This table contains calculated defect formation energy and maximum shift of a host atom for 14 point defects in crystals that contain silicon. Method: SevenNet-l3i5+D3(BJ). Code: SevenNet 0.13.0.

```json
[
  {"crystal": "Si3N4", "crystal structure": "P6_3/m", "defect": "Si vacancy, cell of 41 atoms", "defect formation energy (eV)": 8.6, "max. shift of a host atom (Å)": 0.18},
  {"crystal": "Si4SnC5", "crystal structure": "Cm", "defect": "C vacancy (site 3 of 5), cell of 29 atoms", "defect formation energy (eV)": 3.1, "max. shift of a host atom (Å)": 0.07},
  {"crystal": "HfSiO4", "crystal structure": "I4_1/amd", "defect": "Hf vacancy, cell of 35 atoms", "defect formation energy (eV)": 18.0, "max. shift of a host atom (Å)": 0.19},
  {"crystal": "ZrSiO4", "crystal structure": "Imm2", "defect": "Si vacancy, cell of 35 atoms", "defect formation energy (eV)": 13.1, "max. shift of a host atom (Å)": 2.00},
  {"crystal": "Sc2Ga2SiO8", "crystal structure": "C2/m", "defect": "Li interstitial, cell of 40 atoms", "defect formation energy (eV)": -1.9, "max. shift of a host atom (Å)": 0.65},
  {"crystal": "CrSi2", "crystal structure": "P6_422", "defect": "Si-on-Cr antisite, cell of 27 atoms", "defect formation energy (eV)": 3.8, "max. shift of a host atom (Å)": 0.10},
  {"crystal": "SiC", "crystal structure": "I-4m2", "defect": "C vacancy, +1% biaxial strain in the (001) plane, cell of 31 atoms", "defect formation energy (eV)": 2.2, "max. shift of a host atom (Å)": 0.07},
  {"crystal": "SiO2", "crystal structure": "Cm", "defect": "O vacancy (site 8 of 14), cell of 35 atoms", "defect formation energy (eV)": 5.3, "max. shift of a host atom (Å)": 0.42},
  {"crystal": "Si2GeN4", "crystal structure": "P2_1/m", "defect": "Cu interstitial, cell of 29 atoms", "defect formation energy (eV)": 2.0, "max. shift of a host atom (Å)": 0.16},
  {"crystal": "SiGeO4", "crystal structure": "P-42_1m", "defect": "Si vacancy, cell of 23 atoms", "defect formation energy (eV)": 14.8, "max. shift of a host atom (Å)": 0.14},
  {"crystal": "TiSi2O6", "crystal structure": "C222", "defect": "F interstitial, cell of 37 atoms", "defect formation energy (eV)": -0.7, "max. shift of a host atom (Å)": 0.63},
  {"crystal": "Si2SnO6", "crystal structure": "C2/c", "defect": "Sn vacancy, cell of 35 atoms", "defect formation energy (eV)": 11.5, "max. shift of a host atom (Å)": 0.52},
  {"crystal": "SiSe2", "crystal structure": "Ibam", "defect": "Se-on-Si antisite, cell of 36 atoms", "defect formation energy (eV)": 1.1, "max. shift of a host atom (Å)": 0.62},
  {"crystal": "Si3SnC4", "crystal structure": "P3m1", "defect": "C vacancy (site 2 of 4), cell of 31 atoms", "defect formation energy (eV)": -0.8, "max. shift of a host atom (Å)": 0.16}
]
```

No trend linking maximum shift of a host atom to defect formation energy is evident in the data. The 7 crystals that contain oxygen have a mean maximum shift of a host atom of 0.65 Å, the remaining ones 0.19 Å.